# The minimum direct gaps of crystals of space group P3m1, as calculated

For 10 crystals of space group P3m1, the minimum direct gaps were calculated with PBE+rVV10L, using VASP 6.6.1, and are collected in the following table. The calculations were done on structures that had previously been relaxed with PBE+D3(BJ). No calculation was needed for the mean atomic mass, since it follows from the formula.

| crystal | minimum direct gap (eV) | mean atomic mass (u) |
|---|---|---|
| LiAsO2 | 2.30 | 28.46 |
| LiPO2 | 2.21 | 17.48 |
| Al4Se3S | 2.18 | 47.11 |
| LiSbO2 | 1.75 | 40.17 |
| ZrSnSeS3 | 1.27 | 64.18 |
| ZrHfSe2S2 | 1.19 | 81.96 |
| Sn2SeS3 | 1.03 | 68.76 |
| Zr2SeS3 | 1.01 | 59.60 |
| Mo2TeS3 | 0.99 | 69.28 |
| Sn3Se4S2 | 0.87 | 81.79 |

The minimum direct gap and the mean atomic mass broadly run in opposite directions: the crystals with a larger minimum direct gap mostly have a lower mean atomic mass. Against this tendency, ZrHfSe2S2 has a larger minimum direct gap than Zr2SeS3 (1.19 eV against 1.01 eV) and still a higher mean atomic mass (81.96 u against 59.60 u). A mean minimum direct gap of 1.22 eV is found for the 7 crystals that contain sulfur, compared with 2.09 eV for the rest.